# Point defects in crystals that contain sulfur: maximum shift of a host atom, outward shift of the neighbours and gap between filled and empty levels

Below are PBE results for 12 point defects in crystals that contain sulfur. The calculations were run in VASP 6.6.1 and give the maximum shift of a host atom, outward shift of the neighbours and gap between filled and empty levels of each crystal.

```
crystal     crystal structure                                                                         defect  max. shift of a host atom (Å)  mean outward shift of neighbours (Å)  gap between filled and empty levels (eV)
Zn5TeSeS3                 R3m                               Te-on-S antisite (site 2 of 3), cell of 30 atoms                           0.22                                 0.210                                       0.4
ZnCdSeS                  P3m1                              Se-on-S antisite (next to 4 Zn), cell of 32 atoms                           0.09                                 0.078                                       0.7
Cd2HgSeS2                P3m1  Se-on-Hg antisite, +1.6% biaxial strain in the (0001) plane, cell of 24 atoms                           0.15                                 0.078                                       0.3
Cd4HgS5                   R3m                              Hg-on-Cd antisite (site 4 of 4), cell of 30 atoms                           0.03                                 0.022                                       0.4
MoS2                        –                                            Mo vacancy, sheet, cell of 35 atoms                           0.04                                 0.006                                       0.2
Zn3Cd2S5                  R3m                                      S vacancy (site 5 of 5), cell of 29 atoms                           0.71                                -0.015                                       1.3
Bi2Te2S                     –                                     Te-on-Bi antisite, sheet, cell of 35 atoms                           0.08                                -0.040                                       0.0
SnPb5Se2S4               C2/m                            S vacancy (next to 4 Pb and 2 Sn), cell of 23 atoms                           0.37                                -0.056                                       0.1
Zn5Se4S                   R3m                                     Se vacancy (site 1 of 4), cell of 29 atoms                           0.72                                -0.167                                       1.3
Mg2Zn3S5                  R3m                                      S vacancy (site 1 of 5), cell of 29 atoms                           0.53                                -0.185                                       1.9
Zn4CdSeS4                 R3m                                      S vacancy (site 1 of 4), cell of 29 atoms                           0.62                                -0.203                                       1.0
Zn2Cd4SeS5                 Cm                                      S vacancy (site 3 of 5), cell of 23 atoms                           0.78                                -0.224                                       1.4
```

There is a tendency for maximum shift of a host atom and gap between filled and empty levels to move in the same direction. Crystals with a larger maximum shift of a host atom mostly show a larger gap between filled and empty levels. The trend does not hold for the S vacancy in SnPb5Se2S4 and the Hg-on-Cd antisite in Cd4HgS5. The S vacancy in SnPb5Se2S4 has a larger maximum shift of a host atom than the Hg-on-Cd antisite in Cd4HgS5 (0.37 Å and 0.03 Å). Its gap between filled and empty levels of 0.1 eV is still smaller than the 0.4 eV of the Hg-on-Cd antisite in Cd4HgS5.

The Se vacancy in Zn5Se4S and the S vacancy in Mg2Zn3S5 likewise depart from the tendency. Of the two, the Se vacancy in Zn5Se4S has the larger maximum shift of a host atom (0.72 Å against 0.53 Å). Its gap between filled and empty levels (1.3 eV) is still smaller than that of the S vacancy in Mg2Zn3S5 (1.9 eV). Of all crystals listed, the S vacancy in Zn2Cd4SeS5 has the largest maximum shift of a host atom (0.78 Å). The Hg-on-Cd antisite in Cd4HgS5 has the smallest maximum shift of a host atom (0.03 Å). Averaged over the 7 crystals that contain zinc, the maximum shift of a host atom is 0.52 Å. Averaged over the rest, it is 0.13 Å.